### Calculated mean nearest-neighbour distance and density across crystals that contain scandium

The unnamed code was used to compute the mean nearest-neighbour distance and density of 9 crystals that contain scandium with r2SCAN. The table collects the results.

| crystal | structure | mean nearest-neighbour distance (Å) | density (g/cm³) |
|---|---|---|---|
| NaScBi2Sb2 | Pm | 3.116 | 7.184 |
| ScCu | CsCl type | 2.802 | 5.321 |
| YSc2In2N5 | R-3m | 2.309 | 6.352 |
| YSc4InN6 | C2 | 2.256 | 5.328 |
| Sc3AlN4 | Pm-3m | 2.206 | 4.213 |
| Sc2Al2InN5 | R3m | 2.160 | 5.255 |
| Y2ScCuAg2O6 | C2 | 2.032 | 5.454 |
| Sc3Al3Ga2In3BN12 | P3 | 1.906 | 4.955 |
| LaScSi2O7 | C2 | 1.732 | 4.166 |

In most cases, the crystal with the larger mean nearest-neighbour distance also has the higher density. The tendency does not hold for ScCu and Y2ScCuAg2O6. With 2.802 Å against 2.032 Å, ScCu has the larger mean nearest-neighbour distance, but with 5.321 g/cm³ against 5.454 g/cm³, its density is lower. NaScBi2Sb2 has the highest density in the table, at 7.184 g/cm³. LaScSi2O7 has the lowest, at 4.166 g/cm³. 3 crystals in the table contain aluminium. Their mean density is 4.808 g/cm³. For the rest, it is 5.634 g/cm³.

One caution applies. Some of these crystals exist only on paper, and calculations like these do not reveal which ones can be made.